Below are the electron affinity, ionisation energy, surface energy and band gap of 10 films that contain hydrogen. These were computed, not measured. We used PBEsol as run in Quantum ESPRESSO 7.5.

```
crystal,crystal structure,film,electron affinity (eV),ionisation energy (eV),surface energy (J/m²),band gap (eV)
NaH(001),rock salt,21.6 Å,0.9,4.2,0.2,3.24
BaH2(010),Pnma,6.2 Å,0.9,3.6,0.5,2.63
CsRbH2(11-20),R-3m,10.7 Å,1.1,3.0,0.2,1.91
CsHF2(100),I4/mcm,15.3 Å,1.1,7.5,0.2,6.40
Cs2PtH6(110),Fm-3m,12.5 Å,1.5,5.2,0.2,3.72
NaHO(010),P2_1/m,8.4 Å,1.5,4.2,0.4,2.73
Mg3H2Cl4(100),I4/mmm,7.3 Å,3.0,7.4,0.1,4.39
BaAlSiH(11-20),P3m1,8.6 Å,3.2,3.7,0.9,0.50
InHO2(100),Pmn2_1,4.9 Å,4.6,6.1,1.4,1.56
GaHO2(010),Pnma,4.5 Å,5.7,8.4,1.2,2.74
```

We saw a tendency in the table. Where the band gap was larger, the surface energy was mostly lower. The tendency failed for GaHO2(010) and CsRbH2(11-20). GaHO2(010) had a larger band gap (2.74 eV against 1.91 eV). But its surface energy of 1.2 J/m² was higher than the 0.2 J/m² of CsRbH2(11-20). Of all the crystals, InHO2(100) reached the highest surface energy: 1.4 J/m². Mg3H2Cl4(100) had the lowest surface energy: 0.1 J/m².